## The electron affinity and minimum direct gap of films with (100) faces

The table below lists the electron affinity and minimum direct gap of 7 films with (100) faces, all calculated with WC in SIESTA.

```
crystal       crystal structure                     film  electron affinity (eV)  minimum direct gap (eV)
K2HBrO(100)              P2_1/m                   19.0 Å                    0.60                    3.682
Mg5ZnO6(100)                  –  13 Å, Mg at the surface                    1.47                    3.584
LaVO4(100)             I4_1/amd                    3.8 Å                    3.27                    3.562
Si3Sn(100)               Pmn2_1         10.1 Å, H-capped                    3.65                    0.942
KAuS(100)                  Cmcm                   12.5 Å                    2.46                    2.007
TiO2(100)                rutile                    7.0 Å                    5.58                    2.099
GeSnO4(100)                Cmmm                    9.7 Å                    7.33                    0.327
```

A larger minimum direct gap usually goes together with a smaller electron affinity in this table. The comparison of LaVO4(100) with KAuS(100) runs against this pattern. Although LaVO4(100) has a larger minimum direct gap (3.562 eV versus 2.007 eV), its electron affinity of 3.27 eV is larger than that of KAuS(100) (2.46 eV). The values of minimum direct gap span the interval between GeSnO4(100), at 0.327 eV, and K2HBrO(100), at 3.682 eV.